We calculated the c-axis phonon-limited resistivity at 300 K and Fermi velocity of 8 crystals that contain molybdenum with r2SCAN, using the unnamed code, and the results are collected in the following table.

```
crystal  structure  c-axis phonon-limited resistivity at 300 K (μΩ cm)  mean Fermi velocity (×10⁵ m/s)
Ti2CuMo     P4/mmm                                                30.0                            3.38
Ti2AlMo     P4/mmm                                                40.0                            3.80
Ti2GaMo     P4/mmm                                                36.1                            3.86
NbAlMo2     P4/mmm                                                20.3                            3.93
TiAlMo2     P4/mmm                                                 9.2                            4.09
TaNbMo        I4mm                                                17.0                            5.12
TaMo3       P4/mmm                                                 4.5                            7.04
NbWMo         I4mm                                                 4.6                            8.18
```

As a rule, though not without exceptions, crystals whose c-axis phonon-limited resistivity at 300 K is higher have a lower Fermi velocity. One departure from the trend involves Ti2AlMo and Ti2CuMo: Ti2AlMo has the higher c-axis phonon-limited resistivity at 300 K of the two (40.0 μΩ cm versus 30.0 μΩ cm) but the higher Fermi velocity (3.80 ×10⁵ m/s versus 3.38 ×10⁵ m/s).